## Computed band gap, volume per atom, density and formation energy, crystals of space group Cc that contain sulfur

Entries: 9 crystals of space group Cc that contain sulfur. Columns: band gap, volume per atom, density and formation energy, as calculated with PBE in VASP.

| crystal | band gap (eV) | volume per atom (Å³) | density (g/cm³) | formation energy (eV/atom) |
|---|---|---|---|---|
| Au2PbS3 | 0.351 | 35.05 | 5.51 | -0.0481 |
| Cd3TeSeS | 0.538 | 30.46 | 5.23 | -0.5557 |
| HfAu2S3 | 2.147 | 28.76 | 6.43 | -0.6830 |
| Au2SiS3 | 1.513 | 27.07 | 5.30 | -0.3289 |
| AgHgAsS3 | 1.193 | 23.64 | 5.61 | -0.1198 |
| SrLiB3S6 | 2.889 | 21.78 | 2.21 | -0.9100 |
| CuAgAsS3 | 0.000 | 20.78 | 4.56 | -0.1039 |
| Li2GeS3 | 2.431 | 20.74 | 2.44 | -0.9022 |
| Si2CSO | 2.675 | 16.08 | 2.40 | -0.8420 |

In most cases a larger band gap comes with a lower formation energy. Not every pair follows this. For Au2PbS3 the band gap is 0.351 eV, for CuAgAsS3 it is 0.000 eV, yet the formation energy of Au2PbS3, at -0.0481 eV/atom, is higher than the -0.1039 eV/atom of CuAgAsS3. Of all entries, SrLiB3S6 has the largest band gap at 2.889 eV, while CuAgAsS3 has the smallest at 0.000 eV.